The table below lists elastic constant C12, elastic constant C13, effective electron mass and transverse speed of sound for 9 crystals of space group R-3m. All values were calculated with PBEsol in the unnamed code.

| crystal | C12 (GPa) | C13 (GPa) | electron mass (mₑ) | transverse speed of sound (km/s) |
|---|---|---|---|---|
| Ga4InN5 | 135 | 92 | 0.2 | 4.17 |
| K4CdP2 | 10 | 8 | 0.3 | 1.97 |
| YSc2Al2N5 | 130 | 97 | 0.3 | 5.33 |
| Cs2Pb2O3 | 17 | 4 | 0.3 | 1.49 |
| RbBiO2 | 49 | 45 | 0.3 | 2.27 |
| Sn2SeS3 | 22 | 20 | 0.4 | 2.32 |
| Sr3P2O8 | 65 | 55 | 0.4 | 3.21 |
| Cs4PdPt | 8 | 10 | 0.5 | 0.98 |
| BaSrMn2F12 | 44 | 35 | 4.6 | 2.31 |

For transverse speed of sound, YSc2Al2N5 is at the top with 5.33 km/s. Cs4PdPt is at the bottom with 0.98 km/s. Crystals with a higher elastic constant C12 mostly have a higher transverse speed of sound as well. It is a tendency, not a strict rule. RbBiO2 and Sn2SeS3 go against this. RbBiO2 has the higher elastic constant C12, 49 GPa against 22 GPa. Yet its transverse speed of sound is lower, 2.27 km/s against 2.32 km/s.